Calculations with PBEsol in Quantum ESPRESSO provided the maximum atomic spin moment and gap between filled and empty levels of the 12 fluorine-doped crystals in the table.

| crystal | crystal structure | defect | max. spin moment of an atom (μB) | gap between filled and empty levels (eV) |
|---|---|---|---|---|
| NaCrO2 | R-3m | F-doped, cell of 28 atoms | 2.59 | 0.2 |
| ZrHf3O8 | Amm2 | F-doped, cell of 24 atoms | 0.16 | 0.0 |
| NaO | P-62m | F-doped, cell of 36 atoms | 0.21 | 0.0 |
| TiSi2GeO8 | Immm | F-doped, cell of 36 atoms | 0.21 | 0.0 |
| CsHSO4 | P2_1/c | F-doped, cell of 28 atoms | 0.10 | 1.1 |
| LiAsO3 | R-3 | F-doped, cell of 40 atoms | 0.14 | 0.3 |
| ZnHgSeSO8 | Pm | F-doped, cell of 24 atoms | 0.15 | 0.0 |
| Ba2LaRuO6 | P-1 | F-doped, cell of 40 atoms | 1.32 | 0.0 |
| NbSi2BiO8 | I-4m2 | F-doped, cell of 36 atoms | 0.20 | 0.0 |
| SiO2 | P3_221 | F-doped, cell of 27 atoms | 0.09 | 1.5 |
| GeO2 | P4_12_12 | F-doped, cell of 24 atoms | 0.13 | 0.4 |
| LaB2ClO4 | P-1 | F-doped, cell of 32 atoms | 0.16 | 1.0 |

In general, the gap between filled and empty levels is smaller where the maximum atomic spin moment is larger. F-doped NaCrO2 and F-doped ZrHf3O8 do not follow this trend. F-doped NaCrO2 has the larger maximum atomic spin moment (2.59 μB against 0.16 μB), but its gap between filled and empty levels is larger (0.2 eV against 0.0 eV). The maximum atomic spin moment ranges from 0.09 μB for F-doped SiO2 to 2.59 μB for F-doped NaCrO2.